Calculations with PBE in CP2K supply the density of states near the Fermi level, surface energy and work function of 18 films with (010) faces, and the table collects the results.

```
crystal           crystal structure    film  DOS within 0.2 eV of the Fermi level (states/eV per atom)  surface energy (J/m²)  work function (eV)
Zr3RuW2Si3(010)                Amm2  18.3 Å                                                       0.67                   2.64               3.927
TaWN2(010)                   Pmc2_1  11.7 Å                                                       0.36                   2.50               4.414
W3MoSi8(010)                   Immm   7.9 Å                                                       0.55                   2.42               4.524
HfTiSi2(010)                 Pmc2_1  15.4 Å                                                       0.62                   2.41               4.000
Ta3Nb(010)                     Cmmm   4.7 Å                                                       1.33                   2.33               4.695
Zr2HfAl3Ni3(010)               Amm2  17.8 Å                                                       0.62                   2.11               3.766
Ni2SiGe(010)                 Pmc2_1  11.3 Å                                                       0.50                   1.93               4.365
PdSi(010)                      Pnma   8.7 Å                                                       0.42                   1.35               4.720
ZnPd2(010)                     Pnma   4.2 Å                                                       0.46                   1.33               4.623
ZrTi2N3(010)                   Immm   8.8 Å                                                       0.48                   1.29               2.646
SrZrGaSb(010)                  Amm2   6.3 Å                                                       1.17                   0.93               3.273
SrZrAl2Ge2(010)                Imm2   6.4 Å                                                       0.70                   0.82               3.836
TiIrO4(010)                    Cmmm  13.1 Å                                                       0.49                   0.81               5.944
CrSb2(010)                     Pnnm  13.8 Å                                                       0.52                   0.72               4.779
IrMoO5(010)                    Amm2   9.9 Å                                                       0.31                   0.68               5.350
VRuO4(010)                     Cmmm   6.7 Å                                                       0.74                   0.45               6.341
AuPdSn8(010)                   C222  17.7 Å                                                       0.46                   0.35               4.042
SrPb(010)                      Cmcm  18.6 Å                                                       0.43                   0.32               2.279
```

Zr3RuW2Si3(010) stands out with a surface energy of 2.64 J/m², the highest in the table, while the surface energy of SrPb(010), at 0.32 J/m², is the lowest. Knowing the density of states near the Fermi level of a crystal in this table tells us little about its surface energy, since the two are not related in any evident way. Grouping the table in two, the 3 crystals that contain tungsten reach a mean surface energy of 2.52 J/m², and the other crystals one of 1.19 J/m².